The table lists the longitudinal speed of sound and lattice parameter c of 7 crystals with the wurtzite structure, calculated with PET-OMat-S in UPET.

```
crystal  longitudinal speed of sound (km/s)   c (Å)
HgTe                                    2.6  7.7124
CdSe                                    3.5  7.1583
CdO                                     4.4  5.8102
SiSn                                    4.8  7.0401
InN                                     5.4  5.7938
AlN                                    10.5  5.0119
BP                                     11.2  5.3052
```

A higher longitudinal speed of sound usually goes together with a smaller lattice parameter c in this table. SiSn has a higher longitudinal speed of sound than CdO (4.8 km/s against 4.4 km/s), but its lattice parameter c is larger (7.0401 Å against 5.8102 Å). BP has the highest longitudinal speed of sound (11.2 km/s) and HgTe the lowest (2.6 km/s).